The table below lists the formation energy, longitudinal speed of sound, elastic constant C13 and maximum zone-centre phonon frequency without LO shift of 9 crystals that contain tantalum, all calculated with PBE in VASP 6.6.1.

```
crystal           formation energy (eV/atom)  longitudinal speed of sound (km/s)  C13 (GPa)  max. phonon at Γ, no LO shift (cm⁻¹)
Ta2Cu (P4/mmm)                          0.67                                4.17        125                                231.20
TaNb2 (I4/mmm)                         -0.01                                4.65        141                                190.85
TaNbMo3 (R3m)                          -0.14                                5.61        184                                237.19
TaAl3 (I4/mmm)                         -0.32                                6.30         56                                349.43
KTaAg2S4 (I-42m)                       -0.72                                3.05         30                                418.51
Ta6CN2 (P312)                          -0.84                                5.62        185                                675.73
TaN (WC type)                          -1.15                                6.68        145                                528.52
Ta2NbN3 (P-62c)                        -1.16                                6.71        150                                666.23
LiTaO3 (R3c)                           -2.73                                5.71         77                                885.88
```

KTaAg2S4 has the lowest longitudinal speed of sound in the set, 3.05 km/s, while that of Ta2NbN3 is the highest, at 6.71 km/s. In most rows, longitudinal speed of sound and formation energy pull in opposite directions: a higher longitudinal speed of sound usually comes with a lower formation energy.

The rule does not hold for every pair. TaNb2 has a higher longitudinal speed of sound than KTaAg2S4 (4.65 km/s against 3.05 km/s), yet a higher formation energy (-0.01 eV/atom against -0.72 eV/atom). TaAl3 and Ta6CN2 also go against the trend: TaAl3 has the higher longitudinal speed of sound, 6.30 km/s against 5.62 km/s, yet its formation energy is higher than that of Ta6CN2, -0.32 eV/atom against -0.84 eV/atom. The longitudinal speed of sound of Ta6CN2 is 5.62 km/s, almost that of LiTaO3, 5.71 km/s. Their formation energies, -0.84 eV/atom and -2.73 eV/atom, are clearly apart. Averaged over the 3 crystals that contain nitrogen, the longitudinal speed of sound comes to 6.34 km/s. For the others it is 4.92 km/s.